What you see in the table are the mean nearest-neighbour distance, density and net spin moment per atom of 6 crystals of two elements, calculated with SOGGA using VASP 6.6.1. Keep in mind that the mean atomic mass comes from the formula, not from the calculations.

```
crystal   structure  mean nearest-neighbour distance (Å)  density (g/cm³)  net moment per atom (μB)  mean atomic mass (u)
TiCo3    Cu3Au type                               2.5000            8.441                     0.605                    56
NiCu          P-6m2                               2.4545            9.443                     0.267                    61
CoNi3    Cu3Au type                               2.4416            9.480                     0.902                    59
CoO       rock salt                               2.0748            6.966                     1.345                    37
TaCo5          C2/m                               2.4179           11.736                     0.825                    79
Mn3Ge      P6_3/mmc                               2.4751            8.635                     1.107                    59
```

In general, a higher mean atomic mass comes with a higher density in this table, with some exceptions. NiCu and CoNi3 go against the trend. NiCu has the higher mean atomic mass of the two (61 u versus 59 u), but its density of 9.443 g/cm³ is lower than the 9.480 g/cm³ we get for CoNi3. Everything here follows from one relation: density is mean atomic mass divided by volume per atom. Using u and Å³, we multiply by 1.6605 to get g/cm³. The density spans from 6.966 g/cm³ for CoO up to 11.736 g/cm³ for TaCo5.